For 7 crystals of space group P-1 I computed the volume per atom and density with PBE. The calculations were carried out in VASP, and the table summarizes the results. The mean atomic mass column requires no calculation, as it is determined by the formula of each crystal.

| crystal | mean atomic mass (u) | volume per atom (Å³) | density (g/cm³) |
|---|---|---|---|
| Be2H | 6 | 7.0 | 1.5 |
| BeC | 11 | 6.7 | 2.6 |
| LiF | 13 | 8.3 | 2.6 |
| K | 39 | 73.8 | 0.9 |
| Tm2GeF2 | 90 | 19.1 | 7.8 |
| I | 127 | 59.2 | 3.6 |
| Os | 190 | 14.3 | 22.1 |

The density and the mean atomic mass broadly go together in this table. A higher density usually comes with a higher mean atomic mass. An exception is BeC: its density of 2.6 g/cm³ is higher than that of K (0.9 g/cm³), but its mean atomic mass is lower, 11 u compared with 39 u. That K is less dense than BeC even though its atoms are heavier is explained by the space they occupy, 73.8 Å³ per atom compared with 6.7 Å³ for BeC. I find the highest density for Os (22.1 g/cm³) and the lowest density for K (0.9 g/cm³).